### Crystals of space group Cmmm that contain fluorine and their density and lattice parameter a

The following table gathers calculated density and lattice parameter a for 16 crystals of space group Cmmm that contain fluorine. The calculations were performed in UPET at the PET-OMat-S level.

```
crystal	density (g/cm³)	a (Å)
Sb3O7F	6.0	6.5107
ZnCdF4	5.0	7.0717
Nb3O7F	4.9	6.5461
CdCoF4	4.9	7.0651
NiCuF4	4.7	6.6518
CoNiF4	4.5	6.7129
FeNiF4	4.3	6.7706
MnNiF4	4.2	6.8285
MnCoF4	4.1	6.8715
MgCuF4	3.9	6.4321
MgNiF4	3.8	6.6288
MgFeF4	3.6	6.7248
CaCoF4	3.4	7.0007
MgMnF4	3.4	6.8372
LiFeF4	3.4	6.4588
NaCoF4	3.3	6.9397
```

At 7.0717 Å, the lattice parameter a of ZnCdF4 is the largest in the table, whereas that of MgCuF4, at 6.4321 Å, is the smallest. As far as these crystals are concerned, the lattice parameter a and the density seem to vary independently.